**Band gap and density of crystals of four elements**

The table lists band gap and density for 11 crystals of four elements, calculated with PBEsol+D3(BJ) in GPAW. The mean atomic mass in the table comes from the formula of each crystal rather than from the calculations. It is worth remembering that PBEsol+D3(BJ) usually gives band gaps smaller than those found by measurement.

\begin{tabular}{lrrrr}
\hline
crystal & structure & band gap (eV) & mean atomic mass (u) & density (g/cm³) \\
\hline
KLiSnN2 & P-4m2 & 0.69 & 38.6 & 3.90 \\
Ba2NaBrO6 & Fm-3m & 0.75 & 47.4 & 5.88 \\
Al2In2SbP3 & Amm2 & 0.65 & 62.3 & 4.29 \\
In2CdSnP4 & I-42m & 0.60 & 73.1 & 4.96 \\
Cu2ZnSnSe4 & I-42m & 0.00 & 78.4 & 5.92 \\
CdCu2SnSe4 & I-42m & 0.00 & 84.3 & 6.02 \\
BaCaAsI & Pmm2 & 0.55 & 94.8 & 3.54 \\
Cs2InAgBr6 & Fm-3m & 0.00 & 96.8 & 5.15 \\
Mg2AlAuTe4 & I-42m & 1.31 & 97.9 & 5.38 \\
Cd3SnTeSe3 & P3m1 & 0.56 & 102.6 & 5.63 \\
Cs2AgBiBr6 & Fm-3m & 1.00 & 106.2 & 5.23 \\
\hline
\end{tabular}

Although the density of Cs2InAgBr6 (5.15 g/cm³) is close to that of Cs2AgBiBr6 (5.23 g/cm³), the two differ noticeably in band gap, with 0.00 eV against 1.00 eV. Within this set, there is no evident tendency linking density with band gap. Averaged over the 3 crystals that contain selenium, the band gap is 0.19 eV, while the remaining crystals average 0.69 eV.